The 10 films with (100) faces that contain tin in the table are listed with their surface energy and work function. These were obtained from calculations with PBEsol in Quantum ESPRESSO.

| crystal | crystal structure | film | surface energy (J/m²) | work function (eV) |
|---|---|---|---|---|
| Sn(100) | I4/mmm | 11.9 Å | 0.6 | 4.23 |
| SnP(100) | I4mm | 5.7 Å | 0.8 | 4.81 |
| AgAuSn(100) | I4mm | 7.3 Å | 0.8 | 4.47 |
| Ni3Sn(100) | Pmmn | 8.4 Å | 1.7 | 4.84 |
| Ag3Sn(100) | Pmmn | 9.6 Å | 0.8 | 4.51 |
| MnCu2Sn(100) | Ama2 | 6.4 Å | 1.2 | 4.50 |
| Ti3Sn2Sb2(100) | C2/m | 13.1 Å | 1.6 | 3.91 |
| CuAu3Sn4(100) | C2/m | 10.8 Å | 1.0 | 4.61 |
| AgAuPdSn(100) | Pmn2_1 | 7.0 Å | 0.9 | 4.77 |
| Cu3Sn(100) | Pmmn | 8.5 Å | 1.1 | 4.69 |

Highest value of surface energy: Ni3Sn(100), 1.7 J/m². Lowest value: Sn(100), 0.6 J/m². No clear connection between the work function and the surface energy can be seen here.

Compare SnP(100) and Ni3Sn(100): work function 4.81 eV and 4.84 eV, surface energy 0.8 J/m² and 1.7 J/m². The first pair is close, the second is not. Averaged over the 3 crystals that contain silver, the surface energy is 0.8 J/m². Averaged over the others, it is 1.1 J/m².